The table covers 9 films that contain cadmium. Its columns give the electron affinity, minimum direct gap and ionisation energy. Every value comes from a calculation with r2SCAN+D3(BJ) in VASP. The geometries were not relaxed in these runs. They had been relaxed with PBE before.

<table>
<tr><th>crystal</th><th>crystal structure</th><th>film</th><th>electron affinity (eV)</th><th>minimum direct gap (eV)</th><th>ionisation energy (eV)</th></tr>
<tr><td>BaCdSbF(100)</td><td>P4/nmm</td><td>7.0 Å</td><td>2.71</td><td>0.751</td><td>3.35</td></tr>
<tr><td>MgCd4Se5(11-20)</td><td>R3m</td><td>4.4 Å</td><td>3.69</td><td>2.453</td><td>6.14</td></tr>
<tr><td>ZnCd2S3(100)</td><td>I-4m2</td><td>8.1 Å</td><td>4.05</td><td>2.180</td><td>6.23</td></tr>
<tr><td>CdHgTeSe(11-20)</td><td>–</td><td>9 Å, Te at the surface</td><td>4.16</td><td>1.464</td><td>5.63</td></tr>
<tr><td>CdHgSeS(11-20)</td><td>–</td><td>9 Å, S at the surface</td><td>4.54</td><td>1.420</td><td>5.96</td></tr>
<tr><td>HgCdSe2(11-20)</td><td>–</td><td>9 Å, Se at the surface</td><td>4.58</td><td>1.349</td><td>5.93</td></tr>
<tr><td>CdSO4(100)</td><td>Pmn2_1</td><td>13.2 Å</td><td>4.62</td><td>3.695</td><td>8.01</td></tr>
<tr><td>CdHg4Se5(100)</td><td>I-4m2</td><td>6.6 Å</td><td>4.64</td><td>0.935</td><td>5.57</td></tr>
<tr><td>CdSnO3(001)</td><td>Pnma</td><td>8.3 Å</td><td>5.80</td><td>1.103</td><td>6.88</td></tr>
</table>

Crystals with a higher ionisation energy mostly have a larger minimum direct gap as well. Check CdSnO3(001) and CdHgTeSe(11-20) for yourself. CdSnO3(001) has the higher ionisation energy (6.88 eV, against 5.63 eV for CdHgTeSe(11-20)), yet its minimum direct gap (1.103 eV) is smaller than that of CdHgTeSe(11-20) (1.464 eV).

3 crystals in the table contain sulfur. Their mean minimum direct gap is 2.432 eV. The others average 1.343 eV. For CdSO4(100), the minimum direct gap is 3.695 eV. No other crystal here reaches that. At the other end stands BaCdSbF(100), with 0.751 eV.